### Computed values of formation energy, maximum zone-centre phonon frequency without LO shift and minimum optical phonon frequency across crystals that contain lanthanum

This section reports calculated formation energy, maximum zone-centre phonon frequency without LO shift and minimum optical phonon frequency for 12 crystals that contain lanthanum. All values were obtained with SevenNet-0 as implemented in SevenNet.

| crystal | structure | formation energy (eV/atom) | max. phonon at Γ, no LO shift (cm⁻¹) | min. optical phonon at Γ (cm⁻¹) |
|---|---|---|---|---|
| LaNiHgSi | Cmmm | -0.5123 | 380 | 53 |
| BaLaMn2Sb4 | I4mm | -0.5446 | 155 | -37 |
| La2GaPd2As | Imm2 | -1.0460 | 192 | 33 |
| LaAl2Bi5O12 | Cm | -1.9579 | 714 | -101 |
| SrLa2Sn3O9 | P-3m1 | -2.1607 | 570 | -202 |
| LaMgAlO4 | I4mm | -2.4564 | 814 | -288 |
| La4GaCuO8 | C2/m | -2.7615 | 605 | -89 |
| LaHfNO2 | Pmma | -2.7864 | 822 | -209 |
| KLaTi2O6 | I-42m | -3.0513 | 765 | -146 |
| La3AlO6 | P3m1 | -3.0588 | 690 | -227 |
| Ca3LaTa3O12 | R3m | -3.0666 | 897 | -194 |
| KLaZr2O6 | Amm2 | -3.1746 | 732 | -28 |

- At the two ends of the range in formation energy are KLaZr2O6, with -3.1746 eV/atom, and LaNiHgSi, with -0.5123 eV/atom.
- A higher formation energy mostly goes together with a lower maximum zone-centre phonon frequency without LO shift in this table.
- The tendency does not hold for LaMgAlO4 and La3AlO6: with -2.4564 eV/atom the formation energy of LaMgAlO4 is higher than the -3.0588 eV/atom of La3AlO6, while the maximum zone-centre phonon frequency without LO shift of LaMgAlO4, 814 cm⁻¹, is higher than that of La3AlO6, 690 cm⁻¹.
- The mean formation energy is -2.7194 eV/atom for the 9 crystals that contain oxygen and -0.7010 eV/atom for all other crystals in the table.

Negative entries in the phonon frequency table represent imaginary frequencies. Their presence means the structure is not stable in the form considered.